# Table of effective electron mass, effective hole mass and band gap for crystals that contain selenium

Below are calculated effective electron mass, effective hole mass and band gap for 7 crystals that contain selenium. Method: PBEsol+D3, program: SIESTA 5.4.2. All structures come from an earlier relaxation with PBE+D3(BJ).

\begin{tabular}{lrrrr}
\hline
crystal & structure & electron mass (mₑ) & hole mass (mₑ) & band gap (eV) \\
\hline
Se8S & P1 & 0.11 & 0.24 & 0.501 \\
Ga8TeSe7 & P3m1 & 0.09 & 0.27 & 0.536 \\
In2SeS & P-3m1 & 0.09 & 0.16 & 0.492 \\
BiSbTeSe2 & R-3m & 0.11 & 0.13 & 0.314 \\
Ga4Se3S & P-6m2 & 0.15 & 0.24 & 0.800 \\
Sn3Se2S4 & P-1 & 0.34 & 0.67 & 0.765 \\
Al2Tl2Se3S & P3m1 & 0.09 & 0.19 & 0.595 \\
\hline
\end{tabular}

Crystals with a larger band gap mostly have a larger effective hole mass as well, though not in every case. Compare Ga4Se3S and Ga8TeSe7: Ga4Se3S has a band gap of 0.800 eV and Ga8TeSe7 one of 0.536 eV, so Ga4Se3S has the larger band gap. Its effective hole mass is smaller, though: 0.24 mₑ for Ga4Se3S, 0.27 mₑ for Ga8TeSe7. The effective hole mass runs from 0.13 mₑ for BiSbTeSe2 up to 0.67 mₑ for Sn3Se2S4.

As usual with PBEsol+D3, the calculated band gaps tend to come out smaller than measured values.